For 10 crystals that contain germanium, the table gives shear modulus, longitudinal speed of sound and mean nearest-neighbour distance. The values come from PET-OMat-S+D3(BJ) calculations run in UPET 0.3.1. Unlike the other columns, the mean atomic mass needs no calculation beyond the formula.

```
crystal,structure,shear modulus (GPa),longitudinal speed of sound (km/s),mean nearest-neighbour distance (Å),mean atomic mass (u)
TiPtGe,half-Heusler,49,4.7,2.566,105.19
MgCu2GeTe4,I-42m,18,3.7,2.591,91.80
TiPdGe,half-Heusler,55,5.6,2.551,75.64
MgGeSbAs,I2_12_12_1,19,4.1,2.552,73.40
Hf2GeN4,Imma,96,5.8,2.034,69.38
Ge3N4,I-43d,97,7.4,1.853,39.13
LiGeBS4,I-4,23,5.2,2.035,31.23
Si4GeSnN8,Pm,76,8.2,1.761,29.70
SiGeO4,Cmmm,148,9.2,1.813,27.45
Si5GeN8,I-4,147,10.6,1.748,23.22
```

Crystals with a larger mean nearest-neighbour distance mostly have a lower longitudinal speed of sound. The trend does not hold for TiPtGe and MgGeSbAs. Although the mean nearest-neighbour distance of TiPtGe is larger (2.566 Å versus 2.552 Å), its longitudinal speed of sound is higher (4.7 km/s versus 4.1 km/s). The 3 crystals that contain silicon have a mean longitudinal speed of sound of 9.3 km/s, the others one of 5.2 km/s.